The 16 crystals that contain silver in the table are listed with their Young's modulus and minimum optical phonon frequency. These were obtained from calculations with HSE06 in the unnamed plane-wave code.

| crystal | Young's modulus (GPa) | min. optical phonon at Γ (cm⁻¹) |
|---|---|---|
| Y3Zn2Ag (P4/mmm) | 88 | 75.1 |
| Al4Co2AgRu (I4/mmm) | 272 | 118.8 |
| La2CuAg (P4/mmm) | 56 | 62.4 |
| SrCuAgGe2 (I-4m2) | 100 | 61.5 |
| Zn2AlAgTe4 (I-42m) | 55 | 44.8 |
| GaAgO2 (R-3m) | 133 | 81.2 |
| CuAg (WC type) | 89 | 80.3 |
| CdCuAgSiS4 (I-4) | 65 | 50.4 |
| CuAg (Pmmn) | 75 | 67.2 |
| AlAgS2 (P3m1) | 90 | 32.3 |
| NaCdAgSiS4 (I-4) | 44 | 46.6 |
| TiAlAg2 (P4/mmm) | 112 | 85.8 |
| LiCdAgSiS4 (I-4) | 54 | 51.6 |
| LaAgO2 (R-3m) | 73 | 84.9 |
| Al2NiAg (Heusler) | 119 | 112.0 |
| Al4Ni3Ag (Cmmm) | 174 | 103.0 |

The highest Young's modulus belongs to Al4Co2AgRu (272 GPa), the lowest Young's modulus to NaCdAgSiS4 (44 GPa). Crystals with a higher minimum optical phonon frequency mostly have a higher Young's modulus as well. La2CuAg and AlAgS2 run against this tendency. La2CuAg has the higher minimum optical phonon frequency, 62.4 cm⁻¹ against 32.3 cm⁻¹, but its Young's modulus, 56 GPa, is lower than the 90 GPa of AlAgS2. Another counterexample: the minimum optical phonon frequency is higher for LaAgO2 (84.9 cm⁻¹) than for SrCuAgGe2 (61.5 cm⁻¹), whereas the Young's modulus is lower for LaAgO2 (73 GPa) than for SrCuAgGe2 (100 GPa). Averaged over the 6 crystals that contain aluminium, the Young's modulus is 137 GPa. Averaged over the others, it is 78 GPa.